Band gap and volume per atom of crystals of space group P4/nmm

Here we compare band gap and volume per atom for 13 crystals of space group P4/nmm. The values come from calculations with optB88-vdW, run in SIESTA 5.4.2. The calculations do not give the mean atomic mass. It follows directly from the formula.

| crystal | mean atomic mass (u) | band gap (eV) | volume per atom (Å³) |
|---|---|---|---|
| CaSiBN | 23.25 | 0.0 | 13.0 |
| CaClF | 31.51 | 5.9 | 17.1 |
| FeS | 43.95 | 0.0 | 16.1 |
| GeO | 44.31 | 1.2 | 15.2 |
| CuCl | 49.50 | 1.1 | 19.2 |
| NaZnGe | 53.67 | 0.0 | 20.1 |
| ZrS | 61.64 | 0.0 | 18.1 |
| BaClF | 63.93 | 5.8 | 23.6 |
| YIO | 77.27 | 3.3 | 24.0 |
| CaZnBiF | 83.36 | 0.3 | 21.0 |
| CdPbPF | 92.40 | 0.7 | 20.8 |
| LaIO | 93.94 | 3.2 | 26.6 |
| BiIO | 117.29 | 1.3 | 25.5 |

Volume per atom and mean atomic mass tend to move together. Where the volume per atom is larger, the mean atomic mass is mostly higher. One exception is CaClF compared with GeO. The volume per atom of CaClF is larger (17.1 Å³ against 15.2 Å³). Its mean atomic mass, 31.51 u, is still lower than the 44.31 u of GeO.